We calculated the density, minimum direct gap and mean nearest-neighbour distance of 10 crystals that contain lutetium with r2SCAN, running VASP, and the values are set out in the table below.

| crystal | structure | density (g/cm³) | minimum direct gap (eV) | mean nearest-neighbour distance (Å) |
|---|---|---|---|---|
| LuHfNO2 | Pmma | 9.94 | 1.69 | 2.072 |
| LuCN | C2/m | 8.44 | 1.57 | 1.685 |
| LuScIn2N4 | P2/m | 8.34 | 2.44 | 2.306 |
| Ba2LuTaO6 | P4/mmm | 8.11 | 0.55 | 2.204 |
| LuSc2InN4 | P2/m | 7.37 | 1.12 | 2.280 |
| LuYAl2O6 | I-42m | 6.92 | 4.35 | 1.956 |
| LaLuY2O6 | I-42m | 6.63 | 3.32 | 2.236 |
| LuYAl2O6 | R3 | 6.16 | 4.94 | 1.995 |
| LuSc3N4 | P-43m | 5.03 | 2.74 | 2.132 |
| CsLuC2O6 | C2/c | 4.67 | 5.25 | 1.549 |

Among the crystals of the table, CsLuC2O6 had the largest minimum direct gap, at 5.25 eV, and Ba2LuTaO6 the smallest, at 0.55 eV. Where the density was higher, the minimum direct gap was mostly smaller.

An exception was found in LuHfNO2 and Ba2LuTaO6. Although the density was higher for LuHfNO2 (9.94 g/cm³) than for Ba2LuTaO6 (8.11 g/cm³), the minimum direct gap of LuHfNO2 was larger: 1.69 eV against 0.55 eV. The tendency was likewise broken by LuScIn2N4 when set beside LuSc2InN4. Its density was higher, 8.34 g/cm³ as opposed to 7.37 g/cm³ for LuSc2InN4, while its minimum direct gap was larger, 2.44 eV as opposed to 1.12 eV.